**Calculated minimum direct gap and mean nearest-neighbour distance for crystals of space group P-4m2**

Here you will find calculated values of the minimum direct gap and mean nearest-neighbour distance for 6 crystals of space group P-4m2. The calculations were done with optB88-vdW in VASP. Please keep in mind that the mean atomic mass follows from the formula alone and did not come out of the calculations.

| crystal | minimum direct gap (eV) | mean nearest-neighbour distance (Å) | mean atomic mass (u) |
|---|---|---|---|
| AlBN2 | 3.239 | 1.70 | 16.45 |
| MgCdTe2 | 1.332 | 2.82 | 97.98 |
| SiPbC2 | 0.896 | 2.02 | 64.83 |
| NbAlO4 | 2.204 | 1.91 | 30.65 |
| InBN2 | 0.720 | 1.79 | 38.41 |
| GaBP2 | 0.880 | 2.13 | 35.62 |

Of all crystals in the table, MgCdTe2 has the largest mean nearest-neighbour distance (2.82 Å) and AlBN2 the smallest (1.70 Å). As a general tendency, the mean atomic mass is higher where the mean nearest-neighbour distance is larger. Compare NbAlO4 with InBN2. Although NbAlO4 has the larger mean nearest-neighbour distance (1.91 Å, against 1.79 Å for InBN2), its mean atomic mass of 30.65 u is lower than the 38.41 u of InBN2.